Below you will find 13 crystals that contain indium. Their density and band gap were calculated with r2SCAN, and VASP 6.6.1 was the program used. Keep in mind that the mean atomic mass needs no calculation of this kind, since the formula already fixes it.

| crystal | structure | mean atomic mass (u) | density (g/cm³) | band gap (eV) |
|---|---|---|---|---|
| AlInBi2 | P3m1 | 139.9 | 6.540 | 0.0 |
| NbInPt | half-Heusler | 134.3 | 11.015 | 0.7 |
| InAg4Au2Sn | P3m1 | 132.4 | 11.459 | 0.0 |
| In6Sb5As | P3m1 | 114.4 | 5.566 | 0.0 |
| In4Ni3Sn | P4mm | 94.3 | 8.643 | 0.0 |
| InGe | CsCl type | 93.7 | 6.971 | 0.0 |
| InCu5Sn2 | Pmm2 | 83.7 | 8.566 | 0.0 |
| Ga2In2SbAsP2 | P1 | 78.5 | 5.084 | 0.2 |
| AlGaIn2As2P2 | Cmm2 | 67.3 | 4.624 | 1.1 |
| AlIn2P3 | P3m1 | 58.3 | 4.052 | 1.7 |
| Y2InN3 | I4/mmm | 55.8 | 6.579 | 1.2 |
| InSbO4 | P3_121 | 50.1 | 5.019 | 2.3 |
| Al3In2BN6 | Cm | 33.8 | 5.060 | 2.0 |

On average, the band gap is 0.0 eV for the 3 crystals that contain tin and 0.9 eV for the remaining ones. Next, compare band gap and mean atomic mass. In this table, a larger band gap usually goes along with a lower mean atomic mass. Not every pair follows it. Compare NbInPt and InCu5Sn2: the band gap of NbInPt is 0.7 eV, that of InCu5Sn2 is 0.0 eV, but for the mean atomic mass we find 134.3 u for NbInPt and 83.7 u for InCu5Sn2, so the mean atomic mass of NbInPt is higher.

Calculations of this kind do not tell us whether all of these crystals can be made, and some of them exist only on paper.